**Point defects in crystals that contain beryllium compared by maximum shift of a host atom, outward shift of the neighbours and defect formation energy**

We ran PBEsol calculations in VASP for 10 point defects in crystals that contain beryllium, and the table gives their maximum shift of a host atom, outward shift of the neighbours and defect formation energy.

| crystal | crystal structure | defect | max. shift of a host atom (Å) | mean outward shift of neighbours (Å) | defect formation energy (eV) |
|---|---|---|---|---|---|
| Zn3BeO4 | I-42m | Be vacancy, cell of 31 atoms | 0.2 | 0.24 | 8.437 |
| KBe2BO3F2 | R32 | K vacancy, cell of 35 atoms | 0.2 | 0.19 | 6.439 |
| Be4TeSe3 | P-43m | Se vacancy, cell of 31 atoms | 0.2 | -0.15 | 4.814 |
| Zn3BeS4 | R3m | Zn vacancy (site 2 of 3), cell of 31 atoms | 0.1 | -0.11 | 3.855 |
| Be3CdSe3S | R3m | Cd vacancy, cell of 31 atoms | 0.2 | -0.24 | 2.706 |
| BeO | wurtzite | O vacancy, cell of 35 atoms | 0.1 | -0.05 | 1.855 |
| LiBeCuIr | F-43m | Li-on-Be antisite, cell of 32 atoms | 0.1 | 0.05 | 1.390 |
| BeAuSb | Cmc2_1 | Be-on-Au antisite, cell of 24 atoms | 0.2 | -0.06 | 1.317 |
| BeNi | P4/mmm | Be-on-Ni antisite, −0.8% biaxial strain in the (001) plane, cell of 32 atoms | 0.0 | 0.01 | 0.089 |
| Be4NiSi | F-43m | Ni-on-Be antisite, cell of 24 atoms | 0.1 | 0.04 | -1.648 |

For these crystals, the outward shift of the neighbours and the defect formation energy show no evident connection. Defects are neutral throughout, and each energy is for atoms exchanged with the pure elements.